The table lists degree of spin polarisation near the Fermi level and net spin moment per atom for 10 crystals that contain vanadium, calculated with PBE in FLEUR. Before the property calculations, each structure was relaxed with PBEsol. The mean atomic mass is not a calculated result but follows from the formula.

| crystal | structure | degree of spin polarisation (%) | net moment per atom (μB) | mean atomic mass (u) |
|---|---|---|---|---|
| VMoN2 | P4/mmm | 15.5 | 0.09 | 44 |
| TiTa2VGe4 | P2/m | 8.4 | 0.10 | 94 |
| V2CoNiSi2 | R3m | 50.2 | 0.11 | 46 |
| Ba2VSbO6 | P4/mmm | 80.1 | 0.14 | 54 |
| VNi2Pd3SiGe2 | Pm | 18.0 | 0.15 | 73 |
| HfVO4 | Cmmm | 100.0 | 0.17 | 49 |
| Ba2TaVO6 | P4/mmm | 68.0 | 0.18 | 60 |
| Rb2KVF6 | Fm-3m | 100.0 | 0.20 | 37 |
| V2NiPtSi2 | R3m | 89.8 | 0.33 | 69 |
| VAlO3 | R32 | 100.0 | 0.40 | 25 |

On the whole, the net spin moment per atom is larger for crystals whose degree of spin polarisation near the Fermi level is higher. An exception: HfVO4 has a higher degree of spin polarisation near the Fermi level than V2NiPtSi2 (100.0 % against 89.8 %), yet its net spin moment per atom is smaller (0.17 μB against 0.33 μB). The 4 crystals that contain oxygen have a mean degree of spin polarisation near the Fermi level of 87.0 %, the others one of 47.0 %.